### Overview of the formation energy and mean nearest-neighbour distance of crystals of space group P-3m1

I computed the formation energy and mean nearest-neighbour distance of 7 crystals of space group P-3m1 at the rev-vdW-DF2 level with VASP, and the table below summarizes the values.

```
crystal	formation energy (eV/atom)	mean nearest-neighbour distance (Å)
Ni3PtO8	-0.78	1.903
Co2PdSi6	-0.38	2.306
PtWSe4	-0.26	2.544
TiPtSe4	-0.75	2.549
FeTe2	-0.09	2.571
In2TeSe	-0.37	2.767
Mo2SnTe6	-0.01	2.853
```

In general, the formation energy is higher where the mean nearest-neighbour distance is larger, though not in every case. This does not hold for TiPtSe4 and Co2PdSi6. Although the mean nearest-neighbour distance of TiPtSe4 is larger (2.549 Å compared with 2.306 Å), its formation energy of −0.75 eV/atom is lower than the −0.38 eV/atom of Co2PdSi6. TiPtSe4 and FeTe2 have nearly the same mean nearest-neighbour distance (2.549 Å and 2.571 Å), but clearly different formation energies (−0.75 eV/atom and −0.09 eV/atom). Of the crystals in the table, 3 contain tellurium. Their mean formation energy is −0.16 eV/atom, while that of the others is −0.54 eV/atom.